Crystals with the zinc-blende structure, elastic constant C12, lattice parameter a and Debye temperature

The table below holds the elastic constant C12, lattice parameter a and Debye temperature for 8 crystals with the zinc-blende structure. All values are computed with PET-MAD-S 1.6 in UPET.

```
crystal	C12 (GPa)	a (Å)	elastic Debye temperature (K)
SnC	99.52	5.050	464.2
MgS	50.51	5.663	374.0
AlSb	39.43	6.184	269.7
MgSe	40.41	5.955	259.8
GaSb	35.79	6.138	246.3
InSb	35.39	6.541	198.2
GaBi	32.35	6.357	190.0
CdSe	42.15	6.135	181.5
```

I find the largest lattice parameter a for InSb (6.541 Å) and the smallest lattice parameter a for SnC (5.050 Å). Most crystals with a higher elastic constant C12 come out with a smaller lattice parameter a. AlSb has a higher elastic constant C12 than GaSb (39.43 GPa against 35.79 GPa), yet its lattice parameter a is larger (6.184 Å against 6.138 Å). I split the table into the 3 crystals that contain antimony and the others. The mean lattice parameter a is 6.288 Å for the first group and 5.832 Å for the second. The lattice parameter a goes up and down along AlSb 6.184 Å, GaSb 6.138 Å, InSb 6.541 Å, although only one element changes, down a group.